# Band gaps for a set of crystals of space group P3m1 that contain sulfur

The values in the table come from rSCAN calculations in VASP and give the band gaps of 9 crystals of space group P3m1 that contain sulfur. The crystal structures come from an earlier relaxation with PBEsol. We take the mean atomic mass directly from the formula rather than from the calculations.

```
crystal      band gap (eV)  mean atomic mass (u)
HgPbTeS              0.000                   142
ZnHgTeS              0.000                   106
Cd4Hg2Se3S3          0.273                    99
Cd2HgSeS2            0.423                    95
Zn3HgTe2S2           0.310                    90
Mg2Cd4Se3S3          1.660                    69
In2CS                0.000                    68
Zn2SeS               2.136                    60
Mg4TeS3              1.913                    40
```

Although Mg2Cd4Se3S3 and In2CS share almost the same mean atomic mass (69 u and 68 u), their band gap is clearly different, 1.660 eV and 0.000 eV. On the whole, the band gap falls as the mean atomic mass rises, with some exceptions. Compared with In2CS, Cd2HgSeS2 has a higher mean atomic mass, 95 u against 68 u, but a band gap that is larger, 0.423 eV against 0.000 eV. The mean band gap is 0.201 eV among the 5 crystals that contain mercury and 1.427 eV among the others.

Not every crystal here is known to exist outside of calculations, and this kind of calculation cannot settle whether it can be made.